Distance to the site's neighbours and change in volume per atom of point defects in crystals that contain selenium

The table lists the distance to the site's neighbours and change in volume per atom of 6 point defects in crystals that contain selenium, all calculated with PET-MAD-S 1.6+D3(BJ) in UPET 0.3.1.

```
crystal	crystal structure	defect	mean distance to neighbours (Å)	change in volume (%)
W2SeS3	P3m1	As-doped, cell of 24 atoms	2.549	0.777
GaSe	P-6m2	In-doped, cell of 32 atoms	2.593	1.070
BiSb3Te5Se	R3m	Br-doped, cell of 40 atoms	3.036	0.954
Al8Se7S	Cm	Pb-doped, cell of 32 atoms	2.731	0.801
MgZn2CdSe4	Pm	12.5% Ga	2.463	0.584
MoSeS	P-3m1	8.33% Bi	2.774	2.819
```

The distance to the site's neighbours and the change in volume per atom broadly go together: crystals whose distance to the site's neighbours is larger mostly have a larger change in volume per atom. An exception is Br-doped BiSb3Te5Se: its distance to the site's neighbours is larger than that of In-doped GaSe (3.036 Å against 2.593 Å), yet its change in volume per atom is smaller (0.954 % against 1.070 %). The change in volume per atom ranges from 0.584 % for MgZn2CdSe4 with 12.5% Ga to 2.819 % for MoSeS with 8.33% Bi.